## Table of formation energy and minimum direct gap for crystals that contain gallium

Below are the formation energy and minimum direct gap of 8 crystals that contain gallium. They were calculated with revTPSS. The program was VASP.

```
crystal      structure  formation energy (eV/atom)  minimum direct gap (eV)
Sc3GaIn4N8        P3m1                     -0.5894                      0.7
GaInP2            P3m1                     -0.2200                      0.7
Al3Ga2As3P2       Imm2                     -0.4278                      1.4
YAlGaN3           Imm2                     -0.9064                      1.4
Y2AlGa3N6           Cm                     -0.8750                      1.8
Ga2TeS2         I4_1md                     -0.5795                      2.3
ScAlGa2N4        P-42m                     -0.9268                      2.7
Sc3Ga3WO12          R3                     -2.5358                      3.3
```

The formation energy is almost equal for Sc3GaIn4N8 (-0.5894 eV/atom) and Ga2TeS2 (-0.5795 eV/atom). The minimum direct gap is not. It is 0.7 eV for Sc3GaIn4N8 and 2.3 eV for Ga2TeS2. The table shows a tendency. The minimum direct gap mostly falls as the formation energy grows. Ga2TeS2 and YAlGaN3 go against this tendency. The formation energy of Ga2TeS2 is higher, at -0.5795 eV/atom against -0.9064 eV/atom. Yet its minimum direct gap is larger, at 2.3 eV against 1.4 eV. Likewise, Al3Ga2As3P2 has a higher formation energy than Sc3GaIn4N8, with -0.4278 eV/atom against -0.5894 eV/atom. Despite this, the minimum direct gap of Al3Ga2As3P2 is larger than that of Sc3GaIn4N8, with 1.4 eV against 0.7 eV.